Gathered in the table are 9 crystals that contain germanium, together with their volume per atom and estimated Vickers hardness as calculated with UPET using PET-OMAD-S.

```
crystal           volume per atom (Å³)  estimated Vickers hardness (GPa)
Si3Ge3N8 (R-3m)                   9.07                                31
Si4GeC (C222_1)                  16.28                                11
Si3Ge (P-4m2)                    20.60                                 7
SiGe (P-3m1)                     21.25                                 7
Si5Ge7Sn2 (Imm2)                 23.05                                 6
Si7GeSn2 (R3m)                   22.87                                 5
Ge7Sn (Pmn2_1)                   24.20                                 5
Si4GeSn3 (P-43m)                 25.40                                 5
Si7Ge3Sn4 (R3m)                  24.22                                 4
```

- The highest estimated Vickers hardness in the set belongs to Si3Ge3N8 (31 GPa), and the lowest to Si7Ge3Sn4 (4 GPa).
- On the whole, the volume per atom and the estimated Vickers hardness move in opposite directions: where the volume per atom is larger, the estimated Vickers hardness is usually lower.
- A counterexample is provided by Si5Ge7Sn2, whose volume per atom is larger than that of Si7GeSn2 (23.05 Å³ against 22.87 Å³) while its estimated Vickers hardness is higher (6 GPa against 5 GPa).
- For the 5 crystals that contain tin, the mean estimated Vickers hardness comes to 5 GPa, and for the remaining crystals to 14 GPa.